### Crystals of space group Pmmm that contain molybdenum compared by lattice parameter a and formation energy

This table gives calculated values of the lattice parameter a and formation energy for 14 crystals of space group Pmmm that contain molybdenum, obtained with r2SCAN in the unnamed plane-wave code.

| crystal | a (Å) | formation energy (eV/atom) |
|---|---|---|
| AgPtW3Mo3 | 3.96 | 0.25 |
| Li5MoAsPN | 3.95 | -0.53 |
| IrRuWMo | 3.86 | -0.13 |
| HfTi2MoSi4 | 3.59 | -0.38 |
| Ti3MoSi4 | 3.52 | -0.42 |
| NbW2Mo | 3.19 | -0.08 |
| Ti6NbCu4Mo | 3.14 | -0.05 |
| Ta3MoC4 | 3.14 | -0.53 |
| AlIrWMo | 3.12 | -0.30 |
| Ti2NbRu4Mo | 3.03 | -0.43 |
| WMoB8 | 2.97 | -0.15 |
| TiCu2Mo | 2.72 | 0.09 |
| CoNiMo2 | 2.62 | 0.10 |
| VNi4Mo | 2.55 | -0.13 |

The lattice parameter a is largest for AgPtW3Mo3 (3.96 Å) and smallest for VNi4Mo (2.55 Å). Knowing the formation energy of a crystal in this table does not allow a useful estimate of its lattice parameter a.

Calculations of this kind do not show whether all of these crystals can be made. Some of them exist only on paper.